**Worked example: minimum direct gaps of crystals that contain cadmium**

For this exercise we take 13 crystals that contain cadmium and tabulate their minimum direct gaps, values that were calculated with PBEsol using VASP 6.6.1. The mean atomic mass is fixed by the formula, so it is not among the calculated results.

| crystal | minimum direct gap (eV) | mean atomic mass (u) |
|---|---|---|
| ZnCdB4H16 (Cmm2) | 3.617 | 10.78 |
| Na3Li3CdBr8 (C2/m) | 3.275 | 56.10 |
| RbCdBr3 (P6_3mc) | 2.684 | 87.52 |
| SrCdI2F2 (R-3m) | 2.547 | 81.97 |
| Rb2CdPbCl6 (P4/mmm) | 2.318 | 70.32 |
| Zn5CdS6 (P3m1) | 1.562 | 52.64 |
| ZnCd5S6 (P3m1) | 1.127 | 68.32 |
| CdSnO2 (P4mm) | 1.020 | 65.78 |
| Zn2CdTe3 (P6_3mc) | 0.838 | 104.33 |
| MgCd2Te2Se (P3m1) | 0.828 | 97.22 |
| Zn3CdTe2SeS (Cm) | 0.693 | 84.35 |
| ZnCd2Se3 (Cc) | 0.667 | 87.85 |
| AlCd2AuTe4 (I-42m) | 0.392 | 119.90 |

- Broadly speaking, the crystals with a larger minimum direct gap are those with a lower mean atomic mass, though the link is a tendency rather than a rule.
- One exception is RbCdBr3 compared with CdSnO2. Its minimum direct gap of 2.684 eV exceeds the 1.020 eV of CdSnO2, while its mean atomic mass of 87.52 u is higher than the 65.78 u of CdSnO2.
- For the 4 crystals that contain tellurium, the minimum direct gap averages 0.688 eV, whereas the remaining crystals have a mean of 2.091 eV.